The formation energy, density and volume per atom of 11 crystals of space group C2/m were calculated with LDA by means of SIESTA. The values are reported in the table below. No calculation enters the mean atomic mass, which is fixed by the formula of each crystal.

| crystal | formation energy (eV/atom) | mean atomic mass (u) | density (g/cm³) | volume per atom (Å³) |
|---|---|---|---|---|
| B3PN2 | -0.8187 | 15.24 | 2.4 | 10.4 |
| Al2InN3 | -1.0831 | 35.13 | 6.0 | 9.7 |
| Al4CoCu | -0.2467 | 38.40 | 4.9 | 13.0 |
| Ti4Pb2O9F2 | -3.1608 | 46.34 | 6.4 | 12.0 |
| HfTi2MoC4 | -0.7907 | 52.28 | 8.4 | 10.3 |
| Hf3GeO8 | -3.4167 | 61.34 | 8.9 | 11.4 |
| Ge7C | 0.2948 | 65.05 | 5.5 | 19.6 |
| TiSnSe4 | -0.7187 | 80.41 | 5.8 | 23.1 |
| HfTaSe4 | -1.0611 | 112.55 | 8.5 | 22.0 |
| ZnNiPt2 | -0.2932 | 128.56 | 16.2 | 13.2 |
| TaPt5 | -0.5595 | 192.73 | 21.4 | 15.0 |

The values of the volume per atom extend from 9.7 Å³, obtained for Al2InN3, up to 23.1 Å³, obtained for TiSnSe4. The volume per atom and the mean atomic mass are broadly related in the same sense, a larger volume per atom usually going with a higher mean atomic mass. The tendency does not hold for TiSnSe4 and TaPt5. Here TiSnSe4 has the larger volume per atom (23.1 Å³, against 15.0 Å³ for TaPt5), but its mean atomic mass, 80.41 u, is lower than the 192.73 u found for TaPt5. Another deviation is observed for Al4CoCu and HfTi2MoC4. Of the two, the larger volume per atom belongs to Al4CoCu, at 13.0 Å³ against 10.3 Å³, whereas the mean atomic mass of Al4CoCu is lower, at 38.40 u against 52.28 u. Although Al4CoCu and ZnNiPt2 hardly differ in the volume per atom, at 13.0 Å³ and 13.2 Å³, a clear difference is seen in the mean atomic mass, at 38.40 u and 128.56 u.